Calculated values of density of states near the Fermi level and mean nearest-neighbour distance for 9 sheets that contain arsenic follow. Method: PBEsol, program: GPAW.

\begin{tabular}{lrr}
\hline
crystal & DOS within 0.2 eV of the Fermi level (states/eV per atom) & mean nearest-neighbour distance (Å) \\
\hline
Ni2AsI & 1.3 & 2.41 \\
TaAsBr & 1.0 & 2.60 \\
NbAsBr & 1.0 & 2.59 \\
Fe2AsI & 0.7 & 2.48 \\
TaAsCl & 0.5 & 2.57 \\
NbAsTe4 & 0.5 & 2.71 \\
Fe2AsCl & 0.4 & 2.41 \\
NbAsS4 & 0.2 & 2.39 \\
InAsTe2S & 0.2 & 2.74 \\
\hline
\end{tabular}

Sorting by mean nearest-neighbour distance gives no recognizable pattern in density of states near the Fermi level.